**Crystals of space group P-6m2 that contain arsenic, calculated mean nearest-neighbour distance and density**

The table below gives the mean nearest-neighbour distance and density of 14 crystals of space group P-6m2 that contain arsenic, which I calculated with SevenNet-0 in SevenNet. I did not calculate the mean atomic mass. It follows from the chemical formula.

```
crystal     mean atomic mass (u)  mean nearest-neighbour distance (Å)  density (g/cm³)
Gd2GaAu2As                   142                               2.8080             10.7
AlNi4As3                      61                               2.4096              7.1
Cd2AsF                        80                               2.6136              5.5
V4AsC2Cl                      42                               2.2092              5.6
Co4GeAs                       64                               2.3795              9.1
La4As2O3                      84                               2.5907              6.1
KZn4AsO3                      47                               2.1371              4.4
Na6BiAs                       53                               3.0440              3.0
Mg4CuAs3                      48                               2.6636              3.8
Ba2AuPtAs2                   136                               2.8892              8.2
Ta2AsP                       117                               2.5550             11.6
KMg4AsO3                      29                               2.1676              2.5
Fe4AsC2Cl                     45                               2.1483              6.4
Pt2SbAs                      147                               2.7129             12.3
```

At the top end of mean nearest-neighbour distance is Na6BiAs with 3.0440 Å. At the bottom end is KZn4AsO3 with 2.1371 Å. Crystals with a higher mean atomic mass mostly have a larger mean nearest-neighbour distance as well. Ta2AsP goes against this. Its mean atomic mass is higher than that of Na6BiAs (117 u against 53 u), yet its mean nearest-neighbour distance is smaller (2.5550 Å against 3.0440 Å).